Degree of spin polarisation near the Fermi level and volume per atom, crystals that contain cobalt

The table lists degree of spin polarisation near the Fermi level and volume per atom for 6 crystals that contain cobalt, calculated with SOGGA in VASP.

```
crystal      structure  degree of spin polarisation (%)  volume per atom (Å³)
CoCu2GeSe4       I-42m                             41.9                 20.32
NbCo6Mo         P4/mmm                             15.2                 11.37
TaCo5             C2/m                             46.6                 11.22
CdCoO2          P4/nmm                             94.2                 11.19
CoNi3       Cu3Au type                             78.9                 10.29
CoO          rock salt                             69.8                  8.93
```

CdCoO2 has the highest degree of spin polarisation near the Fermi level at 94.2 %. NbCo6Mo has the lowest degree of spin polarisation near the Fermi level at 15.2 %. Crystals with a larger volume per atom mostly have a lower degree of spin polarisation near the Fermi level, with some exceptions. CdCoO2 and CoO go against this: CdCoO2 has the larger volume per atom (11.19 Å³ against 8.93 Å³) but the higher degree of spin polarisation near the Fermi level (94.2 % against 69.8 %).